Point defects in crystals that contain zirconium: substitution energy and distance to the site's neighbours

The table lists the substitution energy and distance to the site's neighbours of 9 point defects in crystals that contain zirconium. All values were calculated with SevenNet-0 in SevenNet.

```
crystal    crystal structure                             defect  substitution energy (eV)  mean distance to neighbours (Å)
Zr2AlN              P6_3/mmc         In-doped, cell of 32 atoms                     -0.01                           3.1707
ZrAl3             Cu3Au type         Nb-doped, cell of 32 atoms                      0.35                           2.8659
Zr3TiTe8                   –  Cl-doped, sheet, cell of 36 atoms                     -1.33                           2.6886
ZrV2             cubic Laves         Ru-doped, cell of 24 atoms                     -2.02                           2.6188
Zr2Hf2CN3                R3m          B-doped, cell of 32 atoms                      1.97                           2.3434
ZrHfO4                 P-4m2          N-doped, cell of 24 atoms                      5.08                           2.1090
ZrHf3O8                 Pmm2          N-doped, cell of 24 atoms                      5.13                           2.0882
ZrB2                  P6/mmm          O-doped, cell of 24 atoms                      0.38                           2.0181
Zr3HfO8                I-42m         Nb-doped, cell of 24 atoms                      2.96                           1.9787
```

N-doped ZrHf3O8 came out with the highest substitution energy (5.13 eV), while Ru-doped ZrV2 had the lowest (-2.02 eV). Where the distance to the site's neighbours was larger, the substitution energy was mostly lower. Not every pair followed it. In-doped Zr2AlN had a larger distance to the site's neighbours than Ru-doped ZrV2 (3.1707 Å against 2.6188 Å), but a substitution energy of -0.01 eV, which was higher than the -2.02 eV of Ru-doped ZrV2. Likewise, N-doped ZrHfO4 had a larger distance to the site's neighbours than O-doped ZrB2, 2.1090 Å compared with 2.0181 Å. Its substitution energy, at 5.08 eV, was nevertheless higher than the 0.38 eV recorded for O-doped ZrB2. The mean substitution energy was 4.39 eV for the 3 crystals that contain oxygen and -0.11 eV for the rest. Defect energies were computed for neutral defects, with atoms exchanged with the pure elements.